Listed below are the band gap and effective electron mass of 8 crystals of space group Imm2, as obtained from calculations at the GLLB-SC level with GPAW. The crystal structures used in these calculations had previously been relaxed with r2SCAN. The mean atomic mass is determined by the formula of each crystal and is therefore independent of the calculations.

```
crystal   band gap (eV)  electron mass (mₑ)  mean atomic mass (u)
NaNO2             4.483                 4.2                 17.25
SiGeO4            7.504                 0.7                 27.45
CaGe6N8           4.885                 0.7                 39.19
Ga2BP3            1.416                 0.3                 40.53
SrGe6N8           4.851                 0.7                 42.36
B3SbAs2           1.235                 0.3                 50.67
Hf3Si3N8          3.174                 0.5                 52.27
SrSn6N8           2.989                 0.5                 60.80
```

Among the crystals in the table, SiGeO4 has the largest band gap, at 7.504 eV, and B3SbAs2 has the smallest band gap, at 1.235 eV. On the whole, a larger effective electron mass is accompanied by a larger band gap.

An exception is NaNO2. Its effective electron mass (4.2 mₑ) is larger than that of SiGeO4 (0.7 mₑ), yet its band gap, 4.483 eV, is smaller than the 7.504 eV of SiGeO4. Crystals that contain germanium, 3 in number, show a mean band gap of 5.747 eV, while the others show 2.659 eV.